Mean nearest-neighbour distance and density across crystals that contain lanthanum

These are calculated values, not measured ones: mean nearest-neighbour distance and density for 6 crystals that contain lanthanum, computed with vdW-DF-cx using VASP 6.6.1. The mean atomic mass is given by the composition, so it does not come out of the calculations.

```
crystal	structure	mean nearest-neighbour distance (Å)	density (g/cm³)	mean atomic mass (u)
LaAl2	cubic Laves	3.02	4.8	64.29
LaIn3	Cu3Au type	3.34	7.6	120.84
LaPd2P2	I4/mmm	2.53	8.0	82.74
LaPd2As2	I4/mmm	2.68	8.7	100.32
LaPd2AsP	I4mm	2.57	8.3	91.53
LaNbO3	cubic perovskite	2.20	6.9	55.96
```

Of all entries, LaIn3 has the largest mean nearest-neighbour distance (3.34 Å), while the mean nearest-neighbour distance of LaNbO3 is smallest (2.20 Å). There is a tendency for the mean nearest-neighbour distance to be larger where the mean atomic mass is higher. The trend breaks for LaPd2AsP and LaAl2. Although LaPd2AsP has the higher mean atomic mass of the two (91.53 u and 64.29 u), its mean nearest-neighbour distance is smaller, at 2.57 Å against 3.02 Å.